Table of ionisation energy and band gap for films with (11-20) faces that contain sulfur

The data cover 13 films with (11-20) faces that contain sulfur. For each one the table gives the ionisation energy and band gap. We calculated them with PBE, using VASP. Structure relaxation was done with PBEsol prior to the calculations listed here.

| crystal | crystal structure | film | ionisation energy (eV) | band gap (eV) |
|---|---|---|---|---|
| Pb5TeSeS3(11-20) | R3m | 6.4 Å | 4.48 | 0.60 |
| AgBiS2(11-20) | R-3m | 8.0 Å | 4.65 | 0.83 |
| SnPbTeS(11-20) | R3m | 8.6 Å | 4.47 | 0.86 |
| InCuSeS(11-20) | P3m1 | 4.0 Å | 5.05 | 1.08 |
| Ge2SnS3(11-20) | P3m1 | 3.8 Å | 4.88 | 1.16 |
| Na3LiS4(11-20) | P-6m2 | 10.8 Å | 4.20 | 1.17 |
| Pb5SeS4(11-20) | R-3m | 8.4 Å | 4.57 | 1.24 |
| Hg2TeS(11-20) | R3m | 4.4 Å | 5.22 | 1.29 |
| CdS(11-20) | NiAs type | 11.5 Å | 6.19 | 1.30 |
| Al2CS(11-20) | P3m1 | 8.6 Å | 4.70 | 1.36 |
| GaInS3(11-20) | R3c | 12.7 Å | 6.60 | 1.47 |
| Cd5TeSeS3(11-20) | R3m | 6.4 Å | 5.60 | 1.60 |
| Be3CdSeS3(11-20) | R3m | 9.0 Å | 5.36 | 1.75 |

Sorting by ionisation energy roughly sorts by band gap too. Crystals with a higher ionisation energy mostly have a larger band gap. AgBiS2(11-20) is an exception. Its ionisation energy is higher than that of Na3LiS4(11-20) (4.65 eV against 4.20 eV). Yet its band gap is smaller: 0.83 eV against 1.17 eV. A similar ionisation energy does not mean a similar band gap. AgBiS2(11-20) and Al2CS(11-20) have 4.65 eV and 4.70 eV, but 0.83 eV and 1.36 eV.